The table lists the calculated bulk modulus and longitudinal speed of sound of 9 crystals that contain silver, obtained with PET-OMat-S in UPET.

```
crystal      structure  bulk modulus (GPa)  longitudinal speed of sound (km/s)
CoAgAu4Sn6        P3m1                69.0                                3.06
In4NiAg6Au          Cm                78.2                                3.19
GaAgTe2          I-42d                39.9                                3.28
LiAgPtH2          C2/c                67.5                                3.37
ZrAg5            F-43m                95.0                                3.99
CuAg2Ir3          P3m1               188.5                                4.24
Fe3Ag       Cu3Au type               126.9                                4.41
Co2Ag        CdI2 type               141.6                                4.81
Al3CoNiAg         P3m1               133.2                                5.59
```

Al3CoNiAg has the highest longitudinal speed of sound in the table (5.59 km/s), and CoAgAu4Sn6 has the lowest longitudinal speed of sound (3.06 km/s). In general, the bulk modulus is higher for crystals whose longitudinal speed of sound is higher. GaAgTe2 runs against this tendency: its longitudinal speed of sound is higher than that of CoAgAu4Sn6 (3.28 km/s vs. 3.06 km/s), but its bulk modulus is lower (39.9 GPa vs. 69.0 GPa). Likewise, LiAgPtH2 has a higher longitudinal speed of sound than In4NiAg6Au (3.37 km/s vs. 3.19 km/s) but a lower bulk modulus (67.5 GPa vs. 78.2 GPa). Crystals that contain cobalt (3 in the table) average 4.49 km/s in longitudinal speed of sound, the others 3.75 km/s.

Whether every crystal listed can be synthesized is not established by these calculations. Some are known only on paper.